Mean nearest-neighbour distance and surface energy of films with (010) faces that contain molybdenum

For this exercise we take 7 films with (010) faces that contain molybdenum and tabulate their mean nearest-neighbour distance and surface energy, values that were calculated with PET-OMAD-S using UPET 0.3.1.

\begin{tabular}{lrrrr}
\hline
crystal & crystal structure & film & mean nearest-neighbour distance (Å) & surface energy (J/m²) \\
\hline
VMo3(010) & Cmmm & 8.8 Å & 2.60 & 2.9 \\
MoSiGe(010) & P2\_1/m & 6.8 Å & 2.49 & 2.2 \\
WMo2(010) & Cmmm & 13.2 Å & 2.67 & 3.2 \\
NbMo(010) & Cmmm & 4.5 Å & 2.64 & 2.5 \\
NbW2Mo(010) & Imm2 & 4.5 Å & 2.62 & 3.0 \\
WMo(010) & Cmmm & 13.5 Å & 2.67 & 3.2 \\
WMoSi4(010) & Cmmm & 11.7 Å & 2.55 & 2.4 \\
\hline
\end{tabular}

If we order the crystals by surface energy, the mean nearest-neighbour distance mostly increases along the list, so a higher surface energy tends to come with a larger mean nearest-neighbour distance. One exception is VMo3(010) compared with NbMo(010). Its surface energy of 2.9 J/m² exceeds the 2.5 J/m² of NbMo(010), while its mean nearest-neighbour distance of 2.60 Å is smaller than the 2.64 Å of NbMo(010).